## Selected crystals of space group P3m1 that contain oxygen: calculated density, formation energy and lattice parameter a

For each of 8 crystals of space group P3m1 that contain oxygen, the table gives the density, formation energy and lattice parameter a as calculated with r2SCAN+D3(BJ) in VASP 6.6.1.

<table>
<tr><th>crystal</th><th>density (g/cm³)</th><th>formation energy (eV/atom)</th><th>a (Å)</th></tr>
<tr><td>Hg2SnPbO5</td><td>9.51</td><td>−0.818</td><td>3.34</td></tr>
<tr><td>BaHg2SnO5</td><td>9.43</td><td>−1.054</td><td>3.52</td></tr>
<tr><td>SrHg2SnO5</td><td>9.23</td><td>−1.136</td><td>3.48</td></tr>
<tr><td>CaHg2SnO5</td><td>8.97</td><td>−1.196</td><td>3.43</td></tr>
<tr><td>Hg2GeSnO5</td><td>8.54</td><td>−1.009</td><td>3.06</td></tr>
<tr><td>MgHg2SnO5</td><td>8.48</td><td>−1.101</td><td>3.24</td></tr>
<tr><td>SnSeO</td><td>6.58</td><td>−0.869</td><td>3.58</td></tr>
<tr><td>MgZnO2</td><td>4.32</td><td>−2.319</td><td>3.25</td></tr>
</table>

- SnSeO has the largest lattice parameter a in the table, 3.58 Å. The smallest is that of Hg2GeSnO5, 3.06 Å.
- The data show no systematic dependence of density on lattice parameter a.
- The lattice parameter a increases steadily down the group: MgHg2SnO5 3.24 Å, CaHg2SnO5 3.43 Å, SrHg2SnO5 3.48 Å, BaHg2SnO5 3.52 Å.
- Pair with matching lattice parameter a but differing density: MgHg2SnO5 (3.24 Å, 8.48 g/cm³) and MgZnO2 (3.25 Å, 4.32 g/cm³).